### Formation energy, mean nearest-neighbour distance and density of crystals that contain chlorine

Below are 14 crystals that contain chlorine with their formation energy, mean nearest-neighbour distance and density. The values come from calculations with PBE+D4, run in VASP 6.6.1. The mean atomic mass is not a calculated result. It follows from the formula.

| crystal | structure | formation energy (eV/atom) | mean atomic mass (u) | mean nearest-neighbour distance (Å) | density (g/cm³) |
|---|---|---|---|---|---|
| Na6S2ClO8F | Fm-3m | -2.011 | 21 | 1.861 | 2.48 |
| Na6Se2ClO8F | Fm-3m | -1.624 | 27 | 1.982 | 2.80 |
| Na6Te2ClO8F | Fm-3m | -1.619 | 32 | 2.086 | 3.04 |
| CuCl2 | P4/mmm | -0.330 | 45 | 2.244 | 2.97 |
| CuCl2 | C2/m | -0.567 | 45 | 2.283 | 3.45 |
| CuCl2 | R-3m | -0.516 | 45 | 2.421 | 3.78 |
| Zn2BrCl3 | P3m1 | -1.156 | 53 | 2.503 | 3.92 |
| Mg2BrCl3 | P3m1 | -1.965 | 39 | 2.538 | 2.77 |
| BiClO | P4/nmm | -1.433 | 87 | 2.572 | 7.74 |
| CuCl2 | fluorite | -0.132 | 45 | 2.640 | 3.94 |
| Cd2BrCl3 | P3m1 | -1.167 | 69 | 2.684 | 4.36 |
| Ca2BrCl3 | P3m1 | -2.514 | 44 | 2.768 | 2.57 |
| Ag3Br2Cl | P-3m1 | -0.470 | 86 | 2.817 | 6.33 |
| KAgCl2 | P-3m1 | -1.201 | 54 | 2.880 | 3.55 |

Crystals with a larger mean nearest-neighbour distance mostly have a higher mean atomic mass. One exception is Ca2BrCl3. It has a larger mean nearest-neighbour distance than Zn2BrCl3 (2.768 Å against 2.503 Å), but a lower mean atomic mass (44 u against 53 u). For Mg2BrCl3, the mean nearest-neighbour distance is 2.538 Å and the mean atomic mass is 39 u. For BiClO, they are 2.572 Å and 87 u. So the mean nearest-neighbour distance matches closely, but the mean atomic mass clearly differs.